Table of band gap and effective hole mass: crystals that contain oxygen

This memo covers 6 crystals that contain oxygen. Their band gap and effective hole mass were calculated with VASP 6.6.1 using PBEsol, and the results are tabulated below. Structural relaxation was carried out separately, with PBE, prior to these calculations. Unlike the other columns, the mean atomic mass is fixed by the formula and not calculated.

```
crystal,mean atomic mass (u),band gap (eV),hole mass (mₑ)
AlInO3 (R-3c),37.96,1.932,1.7
SiO2 (P4_12_12),20.03,5.483,1.7
TaAg2AsO6 (R-3),56.76,1.281,1.8
YScTa2O8 (C2),51.98,3.748,2.0
MgSiO3 (C2/m),20.08,4.342,2.6
YNbO4 (P2_1/c),40.97,2.092,5.9
```

For band gap, the extremes are SiO2 at 5.483 eV and TaAg2AsO6 at 1.281 eV, the former being the largest and the latter the smallest in the table. Broadly, mean atomic mass and band gap move in opposite directions: where the mean atomic mass is higher, the band gap is usually smaller. YScTa2O8 and AlInO3 are an exception: the mean atomic mass of YScTa2O8 is higher (51.98 u against 37.96 u), but its band gap of 3.748 eV is larger than that of AlInO3 (1.932 eV).